## The maximum zone-centre phonon frequency without LO shift and volume per atom of crystals of space group Imm2

Each row of the table is one of 14 crystals of space group Imm2. The columns give the maximum zone-centre phonon frequency without LO shift and volume per atom from SevenNet-0+D3(BJ) calculations. SevenNet was used for all of them.

| crystal | max. phonon at Γ, no LO shift (cm⁻¹) | volume per atom (Å³) |
|---|---|---|
| Hg5SeS4 | 269 | 26.688 |
| Mg5SeS4 | 352 | 22.923 |
| ZnCd2O3 | 488 | 15.020 |
| LaSc3O6 | 682 | 12.510 |
| Cd2HgSeS2 | 275 | 26.643 |
| SrCaZr2O6 | 769 | 13.696 |
| Hf2SiGeO8 | 858 | 10.637 |
| CaHf2PbO6 | 790 | 13.373 |
| GaIn6As6P | 303 | 27.114 |
| TaNbP2 | 340 | 15.570 |
| Hf2SiSnO8 | 826 | 11.310 |
| SrHfAl2O6 | 783 | 10.295 |
| HfSi2PbO8 | 883 | 10.472 |
| BaHf2PbO6 | 800 | 14.470 |

Look at the maximum zone-centre phonon frequency without LO shift and the volume per atom side by side. Where the maximum zone-centre phonon frequency without LO shift is higher, the volume per atom is mostly smaller. One exception is Hf2SiSnO8 against SrHfAl2O6. Hf2SiSnO8 has the higher maximum zone-centre phonon frequency without LO shift (826 cm⁻¹ against 783 cm⁻¹). Yet its volume per atom is larger: 11.310 Å³ against 10.295 Å³.